**Table of formation energy and lattice parameter a for crystals of space group Imm2 that contain bismuth**

For 8 crystals of space group Imm2 that contain bismuth I calculated the formation energy and lattice parameter a with r2SCAN, using the unnamed code, and collected the results below.

| crystal | formation energy (eV/atom) | a (Å) |
|---|---|---|
| TaNbBi2 | 0.40 | 3.8036 |
| GaIn4Bi2P3 | -0.18 | 4.3222 |
| Eu2MnCrBi4 | -0.55 | 4.5148 |
| Sr2Ca2Bi2O | -1.71 | 4.8321 |
| ScGeBiTe2S2 | -0.65 | 5.5974 |
| GeBi2Te2S2 | -0.16 | 5.7253 |
| GeBi2Te2Se2 | -0.16 | 5.8928 |
| GeBi2Te3Se | -0.10 | 6.0657 |

Of all the crystals here, TaNbBi2 has the smallest lattice parameter a, 3.8036 Å, and GeBi2Te3Se the largest, 6.0657 Å. There is no clear trend linking lattice parameter a to formation energy among these crystals. Splitting the table: 4 crystals contain germanium, and their mean lattice parameter a is 5.8203 Å, against 4.3682 Å for the remaining ones.